# Calculated surface energy and mean nearest-neighbour distance of films with (11-20) faces that contain nitrogen

This table gives the surface energy and mean nearest-neighbour distance of 12 films with (11-20) faces that contain nitrogen. All values were calculated with PET-MAD-S 1.6 using UPET 0.3.1.

```
crystal           crystal structure   film  surface energy (J/m²)  mean nearest-neighbour distance (Å)
AlB2N3(11-20)                  P3m1  6.9 Å                    1.4                                 1.56
NbVN2(11-20)                   P3m1  6.2 Å                    1.7                                 1.88
Ti2CN(11-20)                   R-3m  7.6 Å                    3.6                                 2.05
WMo2N3(11-20)                 P-6m2  4.3 Å                    2.4                                 2.06
ZrTiN2(11-20)                 P-6m2  6.1 Å                    2.5                                 2.06
AlInSbN(11-20)                  R3m  3.9 Å                    0.3                                 2.07
GaInAsN(11-20)                 P3m1  7.5 Å                    0.6                                 2.07
GaInN2(11-20)                  R-3m  7.8 Å                    1.8                                 2.09
HfWN2(11-20)                  P-6m2  5.9 Å                    2.7                                 2.09
InN(11-20)                 wurtzite  7.1 Å                    1.5                                 2.09
In2AsN(11-20)                  P3m1  3.9 Å                    0.3                                 2.18
Zr2Hf2C3N(11-20)               R-3m  4.9 Å                    3.7                                 2.25
```

The surface energy and the mean nearest-neighbour distance do not appear to be related in any clear way here. Separating the 5 crystals that contain indium from the rest gives mean surface energies of 0.9 J/m² and 2.6 J/m², respectively.